### Table of volume per atom, minimum direct gap and formation energy for crystals that contain tellurium

Below are the volume per atom, minimum direct gap and formation energy of 11 crystals that contain tellurium. All values come from calculations with LDA in VASP.

```
crystal            volume per atom (Å³)  minimum direct gap (eV)  formation energy (eV/atom)
Pb4TeSe3 (Imm2)                    35.1                      0.8                       -0.33
AgBiTe2 (R3m)                      34.9                      0.6                        0.07
RbYTe2 (R-3m)                      34.7                      1.9                       -1.42
MgHgTe2 (R3m)                      33.0                      0.3                       -0.48
ZnPbTeSe (P3m1)                    30.4                      0.9                       -0.29
CaTe (rock salt)                   30.1                      2.4                       -1.71
Mg7Te5SeS (Cm)                     29.6                      2.0                       -0.97
ZnCd2Te2Se (Imm2)                  29.0                      0.5                       -0.41
In2TeN (Ama2)                      25.5                      0.6                        0.24
Al2Ag2TeSe3 (C2)                   24.8                      1.0                       -0.50
Mo2TeS3 (P3m1)                     18.6                      1.1                       -0.84
```

On the whole, the minimum direct gap and the formation energy move in opposite directions: where the minimum direct gap is larger, the formation energy is mostly lower. Not every pair follows the tendency. ZnPbTeSe has the larger minimum direct gap (0.9 eV, compared with 0.3 eV for MgHgTe2), yet its formation energy is higher (-0.29 eV/atom, compared with -0.48 eV/atom). The formation energy ranges from -1.71 eV/atom for CaTe to 0.24 eV/atom for In2TeN. Calculations of this kind do not show whether all of these crystals can be made, and some of them exist only on paper.